On the minimum optical phonon frequency, shear modulus and mean nearest-neighbour distance of crystals that contain magnesium

Listed below are the minimum optical phonon frequency, shear modulus and mean nearest-neighbour distance of 10 crystals that contain magnesium, each of them calculated at the MACE-MPA-0 level with MACE.

```json
[
  {"crystal": "MgAgAsS3 (Cc)", "min. optical phonon at Γ (cm⁻¹)": 42.9, "shear modulus (GPa)": 14, "mean nearest-neighbour distance (Å)": 2.38},
  {"crystal": "MgZn2CdTe4 (P3m1)", "min. optical phonon at Γ (cm⁻¹)": 26.0, "shear modulus (GPa)": 16, "mean nearest-neighbour distance (Å)": 2.75},
  {"crystal": "Mg4Se3S5 (P1)", "min. optical phonon at Γ (cm⁻¹)": 33.9, "shear modulus (GPa)": 16, "mean nearest-neighbour distance (Å)": 2.35},
  {"crystal": "MgZrBi2 (R-3m)", "min. optical phonon at Γ (cm⁻¹)": 75.8, "shear modulus (GPa)": 20, "mean nearest-neighbour distance (Å)": 3.02},
  {"crystal": "Mg4As2O9 (P-3)", "min. optical phonon at Γ (cm⁻¹)": 61.8, "shear modulus (GPa)": 51, "mean nearest-neighbour distance (Å)": 1.90},
  {"crystal": "MgCu2SiO4 (P-3m1)", "min. optical phonon at Γ (cm⁻¹)": 77.9, "shear modulus (GPa)": 52, "mean nearest-neighbour distance (Å)": 1.86},
  {"crystal": "MgCoPt2O4 (P2/m)", "min. optical phonon at Γ (cm⁻¹)": 68.1, "shear modulus (GPa)": 59, "mean nearest-neighbour distance (Å)": 1.95},
  {"crystal": "Mg4SiGe3N8 (P1)", "min. optical phonon at Γ (cm⁻¹)": 116.6, "shear modulus (GPa)": 61, "mean nearest-neighbour distance (Å)": 1.89},
  {"crystal": "MgHfO3 (Cmce)", "min. optical phonon at Γ (cm⁻¹)": 95.6, "shear modulus (GPa)": 71, "mean nearest-neighbour distance (Å)": 2.08},
  {"crystal": "Mg2Co3Ni3C2 (P4mm)", "min. optical phonon at Γ (cm⁻¹)": 94.5, "shear modulus (GPa)": 72, "mean nearest-neighbour distance (Å)": 2.04}
]
```

As a rough tendency, rather than a strict rule, the shear modulus is higher for those crystals whose minimum optical phonon frequency is higher. Mg4SiGe3N8 runs against this tendency: its minimum optical phonon frequency of 116.6 cm⁻¹ is higher than that of Mg2Co3Ni3C2 (94.5 cm⁻¹), yet its shear modulus, 61 GPa, is lower than the 72 GPa found for Mg2Co3Ni3C2.